Distance to the site's neighbours and change in volume per atom in a set of point defects in crystals that contain arsenic

The following table holds calculated values. It gives the distance to the site's neighbours and change in volume per atom for 9 point defects in crystals that contain arsenic. The calculations used rVV10 in the unnamed plane-wave code.

| crystal | crystal structure | defect | mean distance to neighbours (Å) | change in volume (%) |
|---|---|---|---|---|
| As2Te3 | C2/m | 5.56% Bi | 2.930 | -0.919 |
| Sb2AsS2 | C2/m | Al-doped, cell of 30 atoms | 2.606 | -0.345 |
| As2S3 | C2/m | Se-doped, cell of 30 atoms | 2.640 | 1.082 |
| AsS2 | P2_1 | 6.25% Te | 2.678 | 3.540 |
| GeAs2Te4 | R-3m | 7.14% Bi | 3.163 | 2.590 |
| Ge2As2Te5 | P-3m1 | 25% Sb | 3.118 | 2.264 |
| Al4B4AsN7 | Pm | 3.57% C | 1.471 | 1.027 |
| SbAs3Te6 | P2_1/m | P-doped, cell of 40 atoms | 2.853 | -0.277 |
| SbAsSe3 | Pnma | Mg-doped, cell of 40 atoms | 2.745 | -0.964 |

- Among these crystals, the change in volume per atom is largest for AsS2 with 6.25% Te (3.540 %). It is smallest for Mg-doped SbAsSe3 (-0.964 %).
- No clear link between the change in volume per atom and the distance to the site's neighbours appears in this table.
- Consider the 3 crystals that contain antimony. Their change in volume per atom has a mean of -0.529 %. The other crystals have a mean change in volume per atom of 1.597 %.